Crystals of space group Pc: density, band gap, lattice parameter a and formation energy

For 14 crystals of space group Pc, the density, band gap, lattice parameter a and formation energy were calculated with PBE, using Quantum ESPRESSO. The results are collected in the table that follows.

| crystal | density (g/cm³) | band gap (eV) | a (Å) | formation energy (eV/atom) |
|---|---|---|---|---|
| HfTiO4 | 7.24 | 2.9 | 4.983 | -3.2660 |
| LuTaO4 | 9.56 | 3.7 | 5.165 | -3.2628 |
| ZrTiO4 | 5.02 | 2.9 | 4.997 | -3.2241 |
| TaAlO4 | 7.51 | 3.3 | 4.810 | -2.8629 |
| NaLiAl2O4 | 2.63 | 4.1 | 5.084 | -2.6176 |
| Na2MgSiO4 | 2.57 | 3.8 | 5.340 | -2.4532 |
| Na2ZnSiO4 | 3.24 | 3.2 | 5.337 | -2.1335 |
| Ti3MoN2 | 5.93 | 0.0 | 5.229 | -1.0916 |
| MgZnSi2N4 | 3.92 | 3.4 | 5.054 | -0.9868 |
| Nb2AsP | 7.18 | 0.0 | 4.826 | -0.8472 |
| Mg2GeSnN4 | 4.66 | 1.7 | 5.385 | -0.4498 |
| AlGaPN | 3.75 | 0.0 | 5.857 | -0.4300 |
| AlGaAsN | 4.30 | 0.0 | 5.958 | -0.3108 |
| AlGaSbN | 5.18 | 0.0 | 6.575 | -0.2611 |

- Among these crystals, AlGaSbN has the largest lattice parameter a, at 6.575 Å, and TaAlO4 the smallest, at 4.810 Å.
- A larger lattice parameter a usually goes along with a higher formation energy, although the pattern is not strict.
- The trend fails for LuTaO4 against Nb2AsP: LuTaO4 leads in lattice parameter a (5.165 Å against 4.826 Å), but its formation energy is lower (-3.2628 eV/atom against -0.8472 eV/atom).
- Those 3 crystals that contain gallium average 6.130 Å in lattice parameter a, while the remaining ones average 5.110 Å.